We calculated the basal-plane lattice thermal conductivity at 300 K and transverse speed of sound of 9 crystals that contain germanium with PBEsol in VASP and list the results below.

```
crystal,structure,basal-plane lattice thermal conductivity at 300 K (W/(m K)),transverse speed of sound (km/s)
GeSiC2,P-4m2,239.5,5.99
SiGe2,I4_1/amd,59.2,3.53
MgGeN2,R-3m,19.9,5.28
GeO2,I-42d,11.1,2.17
MgGeAs2,I-42d,8.8,2.45
ZnGeN2,R-3m,6.7,3.76
GeO2,P4_12_12,4.8,2.47
LiGeBSe4,I-4,4.4,1.99
GeO2,P3_221,4.3,2.43
```

GeSiC2 has the highest basal-plane lattice thermal conductivity at 300 K in the table, at 239.5 W/(m K), and GeO2 (P3_221) the lowest, at 4.3 W/(m K). Ordered by transverse speed of sound, the crystals fall roughly into the same order of basal-plane lattice thermal conductivity at 300 K. One departure from this trend concerns GeO2 (P4_12_12) and GeO2 (I-42d). Although the transverse speed of sound of GeO2 (P4_12_12) is higher (2.47 km/s versus 2.17 km/s), its basal-plane lattice thermal conductivity at 300 K is lower (4.8 W/(m K) versus 11.1 W/(m K)).